Listed below are 6 aluminium vacancies together with their density of states near the Fermi level and outward shift of the neighbours, as calculated in VASP 6.6.1 at the PBEsol level.

```
crystal  crystal structure                                                 defect  DOS within 0.4 eV of the Fermi level (states/eV per atom)  mean outward shift of neighbours (Å)
Al4CoRu               R-3m            Al vacancy (10-fold site), cell of 23 atoms                                                       0.51                                 -0.09
Al7Cu                 C2/m             Al vacancy (site 4 of 4), cell of 23 atoms                                                       0.41                                 -0.05
Al3Ni                 Pmmm  Al vacancy (next to 10 Al and 2 Ni), cell of 31 atoms                                                       0.40                                 -0.05
Al2Cu               I4/mcm                           Al vacancy, cell of 23 atoms                                                       0.37                                 -0.03
Al5Ni2                C2/m  Al vacancy (next to 10 Al and 2 Ni), cell of 27 atoms                                                       0.37                                 -0.08
AlGaAsN               P3m1             Al vacancy (next to 1 N), cell of 31 atoms                                                       0.13                                  0.38
```

As a general trend, a crystal with a higher density of states near the Fermi level tends to have a smaller outward shift of the neighbours. Compare the Al vacancy in Al7Cu with the Al vacancy in Al5Ni2. The density of states near the Fermi level is 0.41 states/eV per atom for the Al vacancy in Al7Cu and 0.37 states/eV per atom for the Al vacancy in Al5Ni2, so the Al vacancy in Al7Cu has the higher density of states near the Fermi level, but its outward shift of the neighbours is larger: -0.05 Å against -0.08 Å.